This table holds calculated distance to the site's neighbours and change in volume per atom for 17 point defects in crystals that contain arsenic. The method is r2SCAN, the unnamed program.

| crystal | crystal structure | defect | mean distance to neighbours (Å) | change in volume (%) |
|---|---|---|---|---|
| GaIn4Sb3As2 | Cm | Al-doped, cell of 30 atoms | 2.625 | -1.52 |
| Al5In2As4P3 | R3m | Te-doped, cell of 42 atoms | 2.728 | 1.64 |
| InAs | zinc blende | 12.5% B | 2.247 | -7.30 |
| Al3GaInAs5 | R3m | Zn-doped, cell of 40 atoms | 2.435 | -1.45 |
| In6SbAs5 | Pm | Si-doped, cell of 24 atoms | 2.577 | -0.51 |
| MgRh6As4 | P-6m2 | Fe-doped, cell of 33 atoms | 2.350 | -0.84 |
| ZnIn2SnAs4 | I-42m | Te-doped, cell of 32 atoms | 2.840 | 2.44 |
| Ga2InAs3 | Cm | Pb-doped, +0.8% biaxial strain in the (10-10) plane, cell of 24 atoms | 2.729 | 2.40 |
| BaRu2As2 | I4/mmm | P-doped, cell of 25 atoms | 2.299 | -0.73 |
| Cu3AsSe4 | I-42m | 6.67% Cd | 2.645 | 2.22 |
| CdSiAs2 | I-42d | S-doped, cell of 32 atoms | 2.526 | 0.03 |
| AlIn5As2P4 | Cm | Sn-doped, cell of 36 atoms | 2.624 | 0.86 |
| ZrRuAs | P-62m | Hf-doped, cell of 27 atoms | 3.052 | -0.16 |
| RbCd4As3 | R-3m | 16.7% C | 2.471 | -4.82 |
| Al3InBAs5 | R3m | Pb-doped, cell of 40 atoms | 2.704 | 0.90 |
| Al5GaAs3N3 | P3m1 | Te-doped, cell of 48 atoms | 2.590 | 1.72 |
| Ga4SbAsP2 | R3m | Sn-doped, cell of 32 atoms | 2.560 | -0.30 |

Crystals with a larger distance to the site's neighbours mostly have a larger change in volume per atom as well. Exceptions exist. For Al-doped GaIn4Sb3As2, the distance to the site's neighbours is 2.625 Å and the change in volume per atom -1.52 %, for S-doped CdSiAs2 they are 2.526 Å and 0.03 %, so the distance to the site's neighbours of Al-doped GaIn4Sb3As2 is larger while its change in volume per atom is smaller.